Listed below are 6 point defects in crystals that contain copper together with their maximum shift of a host atom, defect formation energy, outward shift of the neighbours and density of states near the Fermi level, as calculated with LDA using CP2K.

| crystal | crystal structure | defect | max. shift of a host atom (Å) | defect formation energy (eV) | mean outward shift of neighbours (Å) | DOS within 0.4 eV of the Fermi level (states/eV per atom) |
|---|---|---|---|---|---|---|
| CuAsS | Pnma | As vacancy, cell of 23 atoms | 0.4 | 1.54 | -0.07 | 0.30 |
| CdCu3S4 | P3m1 | Cu vacancy (site 2 of 3), cell of 31 atoms | 0.2 | 2.10 | 0.03 | 0.67 |
| Cu3Sn | P6_3/mmc | Cu vacancy, cell of 23 atoms | 0.1 | 0.44 | -0.02 | 0.28 |
| TiAl4Cu | I-4m2 | Ti vacancy, cell of 23 atoms | 0.1 | 1.76 | -0.01 | 0.38 |
| CaCuP | P6_3/mmc | Ca vacancy, cell of 23 atoms | 0.1 | 3.77 | -0.02 | 0.22 |
| Mg3CuO4 | Pm-3m | O vacancy (next to 6 Mg), cell of 31 atoms | 0.0 | 7.11 | 0.05 | 0.25 |

A crystal with a larger outward shift of the neighbours usually also has a higher defect formation energy, with some exceptions. The comparison of the Ti vacancy in TiAl4Cu with the Ca vacancy in CaCuP departs from the trend: the outward shift of the neighbours is -0.01 Å for the Ti vacancy in TiAl4Cu and -0.02 Å for the Ca vacancy in CaCuP, but the defect formation energy is 1.76 eV and 3.77 eV, so the Ti vacancy in TiAl4Cu has the lower value. Of all entries, the O vacancy in Mg3CuO4 shows the largest outward shift of the neighbours and the As vacancy in CuAsS the smallest, with values of 0.05 Å and -0.07 Å.

Only neutral defects are considered, and their energies assume atoms exchanged with the pure elements.